Table of distance to the site's neighbours and change in volume per atom for point defects in crystals that contain indium

We ran PBE calculations in VASP for 11 point defects in crystals that contain indium, and the table gives their distance to the site's neighbours and change in volume per atom.

```
crystal     crystal structure                                            defect  mean distance to neighbours (Å)  change in volume (%)
In4Sb2AsP                 R3m  25% Si, −0.5% biaxial strain in the (0001) plane                            2.611                -4.260
Na3InO2                  Pmmm                        Zn-doped, cell of 24 atoms                            1.783                -0.649
GaInAs2                  P3m1                        Ge-doped, cell of 36 atoms                            2.540                 0.016
GaIn2Sb3                I-4m2                        Si-doped, cell of 30 atoms                            2.682                 0.190
In3Pd2                  P-3m1                        Sn-doped, cell of 30 atoms                            3.069                 0.399
GaInN2                   P3m1                        Mg-doped, cell of 36 atoms                            2.125                 0.475
Sc2AlInN4                C2/m                        Zn-doped, cell of 32 atoms                            2.290                 1.192
VInB2O6                   R-3                        Sn-doped, cell of 40 atoms                            2.086                 2.441
AlGa3InAs5                R3m                        Sn-doped, cell of 30 atoms                            2.690                 2.677
In2SeS2                    C2                                          12.5% Br                            3.024                 4.271
Ga3InN4                  P3m1                                             25% O                            2.130                 4.275
```

For the change in volume per atom, the two ends of the table are In4Sb2AsP with 25% Si at -4.260 % and Ga3InN4 with 25% O at 4.275 %. In this table, the distance to the site's neighbours and the change in volume per atom are not related in any clear way. A mean change in volume per atom of -0.522 % holds for the 3 crystals that contain arsenic, compared with 1.574 % for the others.